The maximum zone-centre phonon frequency without LO shift and mean nearest-neighbour distance of crystals that contain tin

I ran PET-OMat-S calculations in UPET 0.3.1 for 11 crystals that contain tin, and the table below gives the maximum zone-centre phonon frequency without LO shift and mean nearest-neighbour distance that came out of them.

```
crystal              max. phonon at Γ, no LO shift (cm⁻¹)  mean nearest-neighbour distance (Å)
Cu2SnSb (P-6m2)                                    217.19                                2.631
Mn3Fe3Sn2N2 (P-4m2)                                542.71                                2.124
Si2Ge3Sn3 (P3m1)                                   357.72                                2.559
La2MgAu2Sn (P3m1)                                  236.01                                2.941
Hf6Sn2B (P-62m)                                    490.62                                2.759
VTlSnC (P3m1)                                      797.08                                2.171
Si2Ge2Sn (R3m)                                     373.22                                2.467
Sn5Te4Se (R-3m)                                    145.51                                3.152
Sn8Te4SeS3 (R-3m)                                  144.53                                3.023
Si3SnC4 (Amm2)                                     817.16                                1.927
TlIr2Sn2 (P-3m1)                                   160.77                                2.736
```

The highest maximum zone-centre phonon frequency without LO shift belongs to Si3SnC4 and the lowest maximum zone-centre phonon frequency without LO shift belongs to Sn8Te4SeS3, with values of 817.16 cm⁻¹ and 144.53 cm⁻¹. The mean nearest-neighbour distance and the maximum zone-centre phonon frequency without LO shift broadly run against each other here, so that a larger mean nearest-neighbour distance usually comes with a lower maximum zone-centre phonon frequency without LO shift.

La2MgAu2Sn and TlIr2Sn2 go against the trend. With a mean nearest-neighbour distance of 2.941 Å, La2MgAu2Sn lies above TlIr2Sn2 at 2.736 Å, while its maximum zone-centre phonon frequency without LO shift is higher, at 236.01 cm⁻¹ against 160.77 cm⁻¹. A further case is Hf6Sn2B set against Cu2SnSb. Even though the mean nearest-neighbour distance of Hf6Sn2B (2.759 Å) is larger than that of Cu2SnSb (2.631 Å), its maximum zone-centre phonon frequency without LO shift is higher, at 490.62 cm⁻¹ compared with 217.19 cm⁻¹ for Cu2SnSb. With a mean nearest-neighbour distance of 2.759 Å, Hf6Sn2B is almost level with TlIr2Sn2 at 2.736 Å, but the maximum zone-centre phonon frequency without LO shift is 490.62 cm⁻¹ for Hf6Sn2B and 160.77 cm⁻¹ for TlIr2Sn2.